Below are 10 crystals that contain calcium. The columns give their density, volume per atom and band gap. These values come from N12 calculations in VASP 6.6.1. The mean atomic mass is a property of the formula. The calculations do not produce it.

```json
[
  {"crystal": "CaSiO3 (cubic perovskite)", "density (g/cm³)": 4.325, "volume per atom (Å³)": 8.92, "mean atomic mass (u)": 23.2, "band gap (eV)": 4.48},
  {"crystal": "Ca2LiRuO6 (I4/m)", "density (g/cm³)": 4.348, "volume per atom (Å³)": 10.85, "mean atomic mass (u)": 28.4, "band gap (eV)": 0.00},
  {"crystal": "Ca3V2O8 (C2/m)", "density (g/cm³)": 3.480, "volume per atom (Å³)": 12.85, "mean atomic mass (u)": 26.9, "band gap (eV)": 3.33},
  {"crystal": "CaO (rock salt)", "density (g/cm³)": 3.462, "volume per atom (Å³)": 13.45, "mean atomic mass (u)": 28.0, "band gap (eV)": 3.65},
  {"crystal": "Ca3NbVO8 (Cm)", "density (g/cm³)": 3.651, "volume per atom (Å³)": 13.72, "mean atomic mass (u)": 30.2, "band gap (eV)": 3.42},
  {"crystal": "CaMn2P2 (P-3m1)", "density (g/cm³)": 4.472, "volume per atom (Å³)": 15.74, "mean atomic mass (u)": 42.4, "band gap (eV)": 0.00},
  {"crystal": "CaMn2As2 (P-3m1)", "density (g/cm³)": 5.678, "volume per atom (Å³)": 17.53, "mean atomic mass (u)": 60.0, "band gap (eV)": 0.00},
  {"crystal": "CaS2 (Immm)", "density (g/cm³)": 2.552, "volume per atom (Å³)": 22.60, "mean atomic mass (u)": 34.7, "band gap (eV)": 0.31},
  {"crystal": "CaPdTe (I4_1md)", "density (g/cm³)": 6.235, "volume per atom (Å³)": 24.33, "mean atomic mass (u)": 91.4, "band gap (eV)": 0.00},
  {"crystal": "CaMgInAgSe4 (I-4)", "density (g/cm³)": 4.367, "volume per atom (Å³)": 28.66, "mean atomic mass (u)": 75.4, "band gap (eV)": 1.39}
]
```

The mean atomic mass hardly differs between Ca2LiRuO6 and CaO. It is 28.4 u and 28.0 u. The band gap is clearly different, at 0.00 eV and 3.65 eV. Crystals with a higher mean atomic mass mostly have a smaller band gap. This is a tendency, not a strict rule.

CaMgInAgSe4 and Ca2LiRuO6 go against this tendency. CaMgInAgSe4 has the higher mean atomic mass, 75.4 u against 28.4 u. Yet its band gap is larger, 1.39 eV against 0.00 eV. 5 crystals contain oxygen. Their mean band gap is 2.98 eV. The mean for the others is 0.34 eV.